The table below lists the change in volume per atom and maximum gap near the Fermi level of 10 selenium-doped crystals, all calculated with r2SCAN+D3(BJ) in VASP 6.6.1.

```
crystal,crystal structure,defect,change in volume (%),max. gap near the Fermi level (eV)
BN,wurtzite,"Se-doped, cell of 36 atoms",6.1,4.54
WS2,P6_3/mmc,"Se-doped, cell of 24 atoms",1.0,1.11
WMo3S8,Pmm2,"Se-doped, cell of 24 atoms",1.0,0.97
ZrHfS4,P-3m1,"Se-doped, cell of 24 atoms",1.0,1.15
HfS2,CdI2 type,"Se-doped, cell of 27 atoms",0.9,1.37
GaS,P6_3/mmc,"Se-doped, cell of 32 atoms",0.8,1.87
Sb2Te3,R-3m,"Se-doped, cell of 35 atoms",-0.8,0.38
Cd3HgTe4,R3m,"Se-doped, cell of 32 atoms",-1.2,0.52
SbSI,Pnma,"Se-doped, cell of 24 atoms",-1.3,1.41
SbI3,R-3,"Se-doped, cell of 32 atoms",-1.9,2.25
```

No clear connection between the maximum gap near the Fermi level and the change in volume per atom emerges from these data. The maximum gap near the Fermi level spans a range from 0.38 eV for Se-doped Sb2Te3 to 4.54 eV for Se-doped BN.